### Calculated maximum gap near the Fermi level and defect formation energy for hydrogen interstitials in crystals that contain nitrogen

For 12 hydrogen interstitials in crystals that contain nitrogen, we calculated the maximum gap near the Fermi level and defect formation energy with PBEsol, using GPAW. The results are collected in the following table.

```
crystal    crystal structure                                                                    defect  max. gap near the Fermi level (eV)  defect formation energy (eV)
ScInN2                  R-3m  H interstitial, −2% biaxial strain in the (0001) plane, cell of 29 atoms                                 1.7                          2.03
Si5GeN8                   Pm                                          H interstitial, cell of 29 atoms                                 2.9                          2.81
AlN                 wurtzite                                          H interstitial, cell of 49 atoms                                 2.2                          2.67
Si3Ge3N8                  R3                                          H interstitial, cell of 29 atoms                                 2.9                          2.25
YSc2Al3N6                 C2                                          H interstitial, cell of 37 atoms                                 0.9                          1.36
Hf3N4                  Fd-3m                                          H interstitial, cell of 29 atoms                                 0.7                          0.74
SiGe4SnN8                 Pm                                          H interstitial, cell of 29 atoms                                 1.5                          0.94
Ca2ZnN2               I4/mmm                                          H interstitial, cell of 26 atoms                                 0.7                          0.08
HfSi4GeN8                I-4                                          H interstitial, cell of 29 atoms                                 1.3                          1.12
SiGe3N4O2                 P1                                          H interstitial, cell of 31 atoms                                 3.0                          1.79
Si2GeN4                   Cc                                          H interstitial, cell of 29 atoms                                 3.1                          2.32
Ge3Sn3N8                  C2                                          H interstitial, cell of 29 atoms                                 0.5                          0.24
```

Looking at the maximum gap near the Fermi level column, the values range from 0.5 eV for the H interstitial in Ge3Sn3N8 up to 3.1 eV for the H interstitial in Si2GeN4. Crystals with a higher defect formation energy mostly have a larger maximum gap near the Fermi level as well.

The H interstitial in AlN and the H interstitial in SiGe3N4O2 go against this tendency. With a defect formation energy of 2.67 eV, the H interstitial in AlN is above the H interstitial in SiGe3N4O2 (1.79 eV), while the maximum gap near the Fermi level of the H interstitial in AlN, 2.2 eV, is smaller than that of the H interstitial in SiGe3N4O2, 3.0 eV. The H interstitial in Si5GeN8 and the H interstitial in Si2GeN4 form a further exception: the H interstitial in Si5GeN8 has the higher defect formation energy of the two (2.81 eV against 2.32 eV), but its maximum gap near the Fermi level is smaller than that of the H interstitial in Si2GeN4 (2.9 eV against 3.1 eV). The mean maximum gap near the Fermi level is 2.5 eV for the 6 crystals that contain silicon and 1.1 eV for all others.